**Table of electron affinity, minimum direct gap and ionisation energy for films with (001) faces**

This table covers 13 films with (001) faces. For each it gives electron affinity, minimum direct gap and ionisation energy, as calculated with SCAN using VASP 6.6.1. The crystal structures used here were relaxed beforehand with r2SCAN.

```
crystal	crystal structure	film	electron affinity (eV)	minimum direct gap (eV)	ionisation energy (eV)
LiAgCl2(001)	–	11 Å, Li at the surface	3.17	3.7	5.7
MgZnO2(001)	I4_1/amd	10.6 Å	2.72	3.4	4.6
Ta2O5(001)	C2/c	13.4 Å	5.57	3.3	8.8
NaIO4(001)	I4_1/a	5.9 Å	5.72	2.9	8.7
MgC2(001)	I4/mmm	16.9 Å	4.66	2.6	7.0
AgCl(001)	–	11 Å, Ag at the surface	4.27	2.6	5.8
AgReO4(001)	I4_1/a	5.7 Å	5.15	2.4	7.3
YbS(001)	rock salt	14.1 Å	2.96	2.3	5.2
SrTe(001)	rock salt	13.4 Å	2.46	2.3	4.7
MgGeO2(001)	Pnma	10.1 Å	3.59	2.2	5.6
PbSe(001)	rock salt	6.2 Å	3.08	1.5	4.6
CuAgCl2(001)	–	11 Å, Cu at the surface	4.62	1.2	5.4
PbO2(001)	rutile	6.8 Å	6.84	0.2	7.1
```

The ionisation energy of MgC2(001) (7.0 eV) is close to that of PbO2(001) (7.1 eV). The electron affinity, though, is 4.66 eV for MgC2(001) and 6.84 eV for PbO2(001). Most pairs of crystals follow one pattern. The one with the higher ionisation energy also has the larger electron affinity.

One exception is LiAgCl2(001) against CuAgCl2(001). LiAgCl2(001) has the higher ionisation energy (5.7 eV against 5.4 eV), but its electron affinity is smaller: 3.17 eV against 4.62 eV. The 6 crystals that contain oxygen have a mean ionisation energy of 7.0 eV. The rest average 5.5 eV.